# Calculated mean nearest-neighbour distance and work function for films with (001) faces that contain silicon

Let's look at 13 films with (001) faces that contain silicon. We use VASP with PBE to calculate their mean nearest-neighbour distance and work function, and the table sums them up.

```
crystal           crystal structure                    film  mean nearest-neighbour distance (Å)  work function (eV)
WSiAs(001)                        –  8 Å, As at the surface                                 2.64                4.84
ZrVSi(001)                   P4/nmm                  14.5 Å                                 2.60                2.87
RuSi(001)                     P2_13                   9.5 Å                                 2.42                4.60
WSiGe(001)                        –  8 Å, Ge at the surface                                 2.64                4.50
TiSiGe(001)                    C2/c                  10.9 Å                                 2.57                3.92
Zr3Ta2Si10(001)                   –  9 Å, Ta at the surface                                 2.53                4.48
TiTa2Si4Ge2(001)               C222                  20.1 Å                                 2.60                4.18
NiSi(001)                      Pnma                  11.2 Å                                 2.28                4.46
ZrSi(001)                      Cmcm                  17.0 Å                                 2.58                3.54
CeSi(001)                      Pnma                   5.9 Å                                 2.69                2.96
PtRuSiGe(001)                  P2_1                   9.8 Å                                 2.48                4.40
AlNi3Si2(001)                     –  8 Å, Al at the surface                                 2.29                3.97
CoPdSi2(001)                   P2_1                   4.7 Å                                 2.35                4.71
```

If we scan the work function column, WSiAs(001) comes out on top and ZrVSi(001) ends up at the bottom. We find no clear link between mean nearest-neighbour distance and work function across this table. Group the 3 crystals that contain zirconium together, and their mean work function comes to 3.63 eV. The rest come to 4.25 eV.